The table gives calculated values of the volume per atom and density for 14 crystals of space group P6/mmm. The calculations were done in VASP with BLYP. It should be said that the mean atomic mass is taken from the formula and not from the calculations.

| crystal | mean atomic mass (u) | volume per atom (Å³) | density (g/cm³) |
|---|---|---|---|
| Tl | 204 | 36.0 | 9.44 |
| Ag | 108 | 19.8 | 9.06 |
| Pd | 106 | 16.8 | 10.54 |
| Rh | 103 | 15.3 | 11.16 |
| Ru | 101 | 14.8 | 11.31 |
| Nb | 93 | 19.2 | 8.02 |
| Y | 89 | 33.4 | 4.42 |
| HfB2 | 67 | 10.2 | 10.82 |
| Cr | 52 | 12.2 | 7.05 |
| Ti | 48 | 17.6 | 4.53 |
| K | 39 | 76.5 | 0.85 |
| ZrB2 | 38 | 10.6 | 5.89 |
| TiB2 | 23 | 8.8 | 4.37 |
| MgB2 | 15 | 9.7 | 2.61 |

Looking at the density, the two ends of the range are Ru with 11.31 g/cm³ and K with 0.85 g/cm³. There is a general tendency for the density and the mean atomic mass to rise together, so a higher density usually comes with a higher mean atomic mass. An exception is Ru: its density is higher than that of Tl (11.31 g/cm³ against 9.44 g/cm³), yet its mean atomic mass is lower (101 u against 204 u). For Tl the volume per atom is 36.0 Å³, compared with 14.8 Å³ for Ru. Because density equals the mean atomic mass divided by the volume per atom, this larger volume is why Tl is the less dense crystal despite its heavier atoms. For TiB2 4.37 g/cm³, ZrB2 5.89 g/cm³, HfB2 10.82 g/cm³, where only one element is replaced by the next one down its group, the density goes up with each step.